The values in the table were obtained from LDA calculations in CP2K and cover the minimum direct gap and effective hole mass of 9 crystals of space group P3m1. All structures used here had first been relaxed with PBEsol. The mean atomic mass was taken from the chemical formula and was not calculated. These calculations did not show whether all of these crystals can be made, and some of them exist only on paper.

| crystal | mean atomic mass (u) | minimum direct gap (eV) | hole mass (mₑ) |
|---|---|---|---|
| MgZn5Te3S3 | 69.18 | 0.322 | 0.229 |
| ZnCd3Te4 | 114.13 | 0.660 | 0.160 |
| ScAl2In3N6 | 43.95 | 0.842 | 0.562 |
| Cd4SiGeO8 | 48.45 | 0.888 | 1.357 |
| Zn2Cd2SeS3 | 66.34 | 0.935 | 0.273 |
| CdZnS2 | 60.48 | 1.108 | 0.358 |
| Y2GaN3 | 48.26 | 1.510 | 2.227 |
| Zn4SiGeO8 | 35.02 | 1.827 | 1.286 |
| Al5GaN6 | 24.06 | 3.518 | 0.755 |

In this set, the minimum direct gap was largest for Al5GaN6, with 3.518 eV, and smallest for MgZn5Te3S3, with 0.322 eV. On the whole, the mean atomic mass was lower where the minimum direct gap was larger, although the tendency was not strict.

CdZnS2 did not follow this tendency. Its minimum direct gap was larger than that of ScAl2In3N6 (1.108 eV against 0.842 eV), yet its mean atomic mass was higher, at 60.48 u against 43.95 u. The 3 crystals that contain nitrogen had a mean minimum direct gap of 1.957 eV, against 0.957 eV for the remaining crystals.